Density of states near the Fermi level, density and volume per atom of crystals of space group P6_3/mmc

This table holds calculated density of states near the Fermi level, density and volume per atom for 6 crystals of space group P6_3/mmc. The method is MS0, and the program is VASP 6.6.1. The mean atomic mass is read off the formula. It is not an output of the calculations.

| crystal | mean atomic mass (u) | DOS within 0.2 eV of the Fermi level (states/eV per atom) | density (g/cm³) | volume per atom (Å³) |
|---|---|---|---|---|
| Hf2GaC | 109.68 | 0.28 | 11.431 | 15.93 |
| NbRu3 | 99.03 | 1.35 | 11.419 | 14.40 |
| GaMo2C | 68.41 | 0.53 | 8.651 | 13.13 |
| CaCuSb | 75.13 | 0.17 | 5.345 | 23.34 |
| CaCuAs | 59.52 | 0.12 | 4.945 | 19.99 |
| CaCuP | 44.87 | 0.09 | 4.013 | 18.57 |

- Crystals with a higher density of states near the Fermi level mostly have a smaller volume per atom.
- CaCuSb and CaCuP go against this. CaCuSb has the higher density of states near the Fermi level, 0.17 states/eV per atom to 0.09 states/eV per atom, while its volume per atom of 23.34 Å³ is larger than the 18.57 Å³ of CaCuP.
- Mean volume per atom: 20.63 Å³ for the 3 crystals that contain calcium, 14.49 Å³ for all others.